# Crystals that contain calcium: mean nearest-neighbour distance, band gap and density

The table below lists the mean nearest-neighbour distance, band gap and density of 10 crystals that contain calcium, calculated with TM in VASP.

```
crystal,mean nearest-neighbour distance (Å),band gap (eV),density (g/cm³)
CaGeO3 (R-3),1.97,3.9,4.55
CaTiO3 (R-3),1.98,3.7,3.69
CaSnO3 (R-3),2.11,3.1,5.08
Ca2ZrTiO6 (P4/mmm),2.12,1.8,4.07
CaF2 (fluorite),2.36,6.9,3.21
CaCo2Ge2 (I4/mmm),2.46,0.0,6.43
CaSiAs2 (I-42d),2.49,0.8,3.90
CaNi2Ge2 (I4/mmm),2.50,0.0,6.27
CaMg3Se4 (Cm),2.58,2.7,3.19
CaZnTe2 (P-31m),2.98,0.0,5.42
```

A tendency can be observed for the band gap to be smaller in crystals whose density is higher, though not without exceptions. The tendency does not hold for CaGeO3 and CaMg3Se4. The density is 4.55 g/cm³ for CaGeO3 and 3.19 g/cm³ for CaMg3Se4, but the band gap of CaGeO3, 3.9 eV, is larger than the 2.7 eV of CaMg3Se4. With values of 3.21 g/cm³ and 3.19 g/cm³, CaF2 and CaMg3Se4 are nearly alike in density, whereas their band gap of 6.9 eV and 2.7 eV sets them clearly apart.